Below are the longitudinal speed of sound and formation energy of 15 crystals that contain ruthenium, as calculated using PBEsol in the unnamed code.

\begin{tabular}{lrrr}
\hline
crystal & structure & longitudinal speed of sound (km/s) & formation energy (eV/atom) \\
\hline
Al2Ru & Pnma & 6.8 & -0.5999 \\
ZrRuN2 & P4/mmm & 6.9 & -0.6679 \\
Ti2RuMoN2 & Imm2 & 7.4 & -0.8778 \\
Sr2ScRuO6 & Fm-3m & 7.1 & -2.5577 \\
RuOsP4 & P2\_1/c & 7.3 & -0.6557 \\
AlCuRu2 & I-4m2 & 5.9 & -0.0819 \\
TiAl2Ru3 & P4/mmm & 6.7 & -0.6996 \\
Ta4Cr3RuN4 & I4mm & 6.6 & -0.8380 \\
TiAl2Ru3 & P-3m1 & 6.7 & -0.7208 \\
IrRuWMo & Pmmm & 5.8 & -0.1447 \\
Ru4SiGe3 & R3 & 5.8 & -0.4055 \\
Rh3Ru & Cu3Au type & 6.7 & 0.0355 \\
Ti2AlRu & P3m1 & 6.0 & -0.2440 \\
TiRuWC & P-6m2 & 6.1 & -0.3842 \\
NiAgRu2 & P4/mmm & 5.6 & 0.5097 \\
\hline
\end{tabular}

- Ti2RuMoN2 shows the highest longitudinal speed of sound in the table, at 7.4 km/s, whilst NiAgRu2 shows the lowest, at 5.6 km/s.
- The data suggest that the longitudinal speed of sound is generally lower for crystals with a higher formation energy.
- Compare Rh3Ru with Ru4SiGe3: formation energy 0.0355 eV/atom against -0.4055 eV/atom, longitudinal speed of sound 6.7 km/s against 5.8 km/s. Here the higher formation energy comes with a higher longitudinal speed of sound, contrary to the tendency.
- Averaged over the 3 crystals that contain nitrogen, the longitudinal speed of sound is 7.0 km/s. For the others the mean is 6.4 km/s.

Calculations of this kind do not show whether all of these crystals can be made, and some exist only on paper.